Calculations with PBE+D2 in Quantum ESPRESSO gave the effective electron mass and minimum direct gap for 7 crystals of three elements, which are tabulated below. The calculations were carried out on structures relaxed with PBE+D3(BJ).

| crystal | structure | electron mass (mₑ) | minimum direct gap (eV) |
|---|---|---|---|
| MgSn3O4 | Pmm2 | 0.41 | 1.8 |
| In4Se3S | P3m1 | 0.08 | 0.4 |
| Al4Se3S | P3m1 | 0.77 | 2.2 |
| SiAsCl | Ima2 | 0.62 | 1.1 |
| GaInSe2 | R3m | 0.07 | 0.3 |
| Ga4Se3S | P3m1 | 0.14 | 0.9 |
| In2SeS | P-3m1 | 0.10 | 0.6 |

The largest effective electron mass in the table was found for Al4Se3S, at 0.77 mₑ, and the smallest for GaInSe2, at 0.07 mₑ. Across the table, the effective electron mass and the minimum direct gap mostly increased together. The comparison of SiAsCl with MgSn3O4 ran counter to this: an effective electron mass of 0.62 mₑ against 0.41 mₑ came with a minimum direct gap of 1.1 eV against 1.8 eV, so the minimum direct gap of SiAsCl was smaller. Along the series Al4Se3S 0.77 mₑ, Ga4Se3S 0.14 mₑ, In4Se3S 0.08 mₑ, in which one element was replaced by the next one down its group, the effective electron mass fell at every step. The 3 crystals that contain indium had a mean effective electron mass of 0.08 mₑ, compared with 0.48 mₑ for the others.